**Density, band gap and mean nearest-neighbour distance of crystals that contain calcium**

We report the density, band gap and mean nearest-neighbour distance of 9 crystals that contain calcium, calculated at the PBEsol level with VASP.

\begin{tabular}{lrrrr}
\hline
crystal & structure & density (g/cm³) & band gap (eV) & mean nearest-neighbour distance (Å) \\
\hline
Ca6P2TeC & P4/mmm & 2.532 & 0.149 & 2.84 \\
CaMgO2 & P3m1 & 2.739 & 2.519 & 2.04 \\
CaMgAsBr & Pmm2 & 2.875 & 0.986 & 2.67 \\
SrCaSi & Pnma & 2.941 & 0.347 & 3.08 \\
Ca3CdF8 & Pm-3m & 4.008 & 4.986 & 2.35 \\
BaCaPdO3 & C2/c & 6.075 & 0.000 & 2.15 \\
Ba2Ca2HgPd3O8 & P4/mmm & 6.617 & 0.000 & 2.16 \\
CaZrCd4Sb4 & P2/m & 6.727 & 0.000 & 2.92 \\
CaSnBi2 & P4/mmm & 8.398 & 0.000 & 3.39 \\
\hline
\end{tabular}

The band gap and the density broadly move in opposite directions: where the band gap is larger, the density is mostly lower. The trend does not hold for Ca3CdF8 and Ca6P2TeC. Although Ca3CdF8 has the larger band gap (4.986 eV versus 0.149 eV), its density of 4.008 g/cm³ is higher than the 2.532 g/cm³ of Ca6P2TeC. In this set, the density spans 2.532 g/cm³ (Ca6P2TeC) to 8.398 g/cm³ (CaSnBi2).